For 11 crystals of space group R3m, the mean nearest-neighbour distance and density were calculated with PBEsol in SIESTA. The values are given below. Mean atomic masses are taken from the formulas, not from the calculations.

\begin{tabular}{lrrr}
\hline
crystal & mean nearest-neighbour distance (Å) & mean atomic mass (u) & density (g/cm³) \\
\hline
Ag3Au3Sn2 & 2.88 & 143.99 & 12.7 \\
Li4Au2GePb & 2.66 & 87.69 & 8.8 \\
AlGaSbAs & 2.53 & 73.35 & 4.7 \\
Al3InSb3N & 2.28 & 71.88 & 4.8 \\
Si7Ge3Sn4 & 2.48 & 63.52 & 4.3 \\
Si3Ge4Sn2C & 2.39 & 62.42 & 4.7 \\
MgZn4HgS6 & 2.37 & 56.56 & 4.4 \\
YNbCS & 2.37 & 56.47 & 6.1 \\
Zn3Sn2O5 & 2.06 & 51.36 & 6.2 \\
Si6GeSn & 2.41 & 44.98 & 3.4 \\
ZnGeN2 & 1.88 & 41.51 & 5.9 \\
\hline
\end{tabular}

Of all entries, the mean nearest-neighbour distance is largest for Ag3Au3Sn2, at 2.88 Å, and smallest for ZnGeN2, at 1.88 Å. Crystals with a higher mean atomic mass mostly have a larger mean nearest-neighbour distance as well. Al3InSb3N and Si6GeSn run against this. Al3InSb3N has the higher mean atomic mass (71.88 u against 44.98 u), but its mean nearest-neighbour distance, 2.28 Å, is smaller than the 2.41 Å of Si6GeSn.